# Results for crystals of space group I4/mcm: volume per atom, bulk modulus and minimum optical phonon frequency

We calculate volume per atom, bulk modulus and minimum optical phonon frequency for 16 crystals of space group I4/mcm with PBEsol, running VASP, and list the results below.

| crystal | volume per atom (Å³) | bulk modulus (GPa) | min. optical phonon at Γ (cm⁻¹) |
|---|---|---|---|
| Al5Pd | 16.7 | 100 | 116.5 |
| Ta2Si | 15.8 | 229 | 109.6 |
| Al5Pt | 16.7 | 111 | 107.7 |
| KHF2 | 13.3 | 29 | 101.4 |
| NaHF2 | 9.8 | 40 | 100.1 |
| Ta2Be | 14.5 | 197 | 96.0 |
| In2Rh | 19.5 | 95 | 72.7 |
| Zr2Fe | 18.0 | 133 | 70.2 |
| KHCl2 | 23.1 | 16 | 57.3 |
| RbInTe2 | 35.3 | 18 | 42.8 |
| KHBr2 | 27.1 | 13 | 36.9 |
| Cs3MgCl5 | 34.0 | 13 | 29.9 |
| GaTlTe2 | 29.5 | 29 | 24.0 |
| Cr2B | 9.1 | 316 | 19.9 |
| InTlS2 | 24.8 | 33 | 13.1 |
| CuBi2 | 23.3 | 75 | 12.2 |

The table shows the bulk modulus mostly running against the volume per atom: larger volume per atom, lower bulk modulus. Zr2Fe and KHF2 do not fit the tendency. With the larger volume per atom (18.0 Å³ against 13.3 Å³), Zr2Fe still has the higher bulk modulus (133 GPa against 29 GPa). For the 4 entries that contain hydrogen, the mean bulk modulus comes to 24 GPa. The other entries give 112 GPa.